Status of the density and mean nearest-neighbour distance calculations for crystals that contain indium

The table below lists the density and mean nearest-neighbour distance I have calculated so far for 12 crystals that contain indium, using HSEsol in the unnamed plane-wave code. Unlike the other columns, the mean atomic mass needs no calculation beyond the formula.

| crystal | density (g/cm³) | mean nearest-neighbour distance (Å) | mean atomic mass (u) |
|---|---|---|---|
| InAu2Bi (P-6m2) | 12.8 | 2.80 | 179 |
| InAu (NiAs type) | 11.9 | 2.81 | 156 |
| In2Ni6C (Fm-3m) | 9.6 | 2.04 | 66 |
| InBi (P4/nmm) | 9.2 | 3.07 | 162 |
| InNiSn (half-Heusler) | 8.6 | 2.64 | 97 |
| In2BiSb (P4mm) | 8.1 | 3.00 | 140 |
| V2In (I4/mmm) | 7.8 | 2.59 | 72 |
| In2O3 (R-3c) | 7.4 | 2.11 | 56 |
| YIn3O6 (R3) | 6.9 | 2.12 | 53 |
| YInO3 (R3c) | 6.3 | 2.13 | 50 |
| LiInSn (half-Heusler) | 6.1 | 2.78 | 80 |
| Y3InO6 (R3) | 5.8 | 2.17 | 48 |

Of the crystals in the table, InBi has the largest mean nearest-neighbour distance (3.07 Å) and In2Ni6C the smallest mean nearest-neighbour distance (2.04 Å). Broadly, a crystal with a higher mean atomic mass also has a larger mean nearest-neighbour distance in these results. The trend does not hold for In2Ni6C and Y3InO6. Although the mean atomic mass of In2Ni6C is higher (66 u compared with 48 u), its mean nearest-neighbour distance of 2.04 Å is smaller than the 2.17 Å of Y3InO6.